## Calculated band gap, mean nearest-neighbour distance and effective hole mass for crystals that contain selenium

This entry collects band gap, mean nearest-neighbour distance and effective hole mass of 9 crystals that contain selenium, each obtained with r2SCAN in VASP 6.6.1.

| crystal | structure | band gap (eV) | mean nearest-neighbour distance (Å) | hole mass (mₑ) |
|---|---|---|---|---|
| Sr3CaSe4 | Pm-3m | 2.6 | 3.10 | 0.5 |
| Ba3Se2S | Immm | 2.4 | 3.26 | 0.6 |
| Cs3AuSe | P6_3/mmc | 2.1 | 3.54 | 3.1 |
| BPSe4 | I-4 | 1.5 | 2.09 | 0.4 |
| NaLiNb2Se6 | Amm2 | 1.0 | 2.47 | 0.8 |
| Na2Cu2TeSe | P4mm | 0.8 | 2.73 | 0.3 |
| Cd4HgTe4Se | P1 | 0.7 | 2.76 | 0.2 |
| Sc4MnZnSe8 | F-43m | 0.6 | 2.56 | 0.3 |
| MgCu2GeSe4 | I-42m | 0.5 | 2.43 | 0.3 |

The effective hole mass ranges from 0.2 mₑ for Cd4HgTe4Se to 3.1 mₑ for Cs3AuSe. The effective hole mass tends to follow the band gap: a larger band gap usually comes with a larger effective hole mass. Sr3CaSe4 and Cs3AuSe go against this tendency: Sr3CaSe4 has the larger band gap (2.6 eV against 2.1 eV), yet its effective hole mass is smaller (0.5 mₑ against 3.1 mₑ). Cd4HgTe4Se is also an exception: its band gap of 0.7 eV is larger than the 0.5 eV of MgCu2GeSe4, yet its effective hole mass of 0.2 mₑ is smaller than that of MgCu2GeSe4 (0.3 mₑ).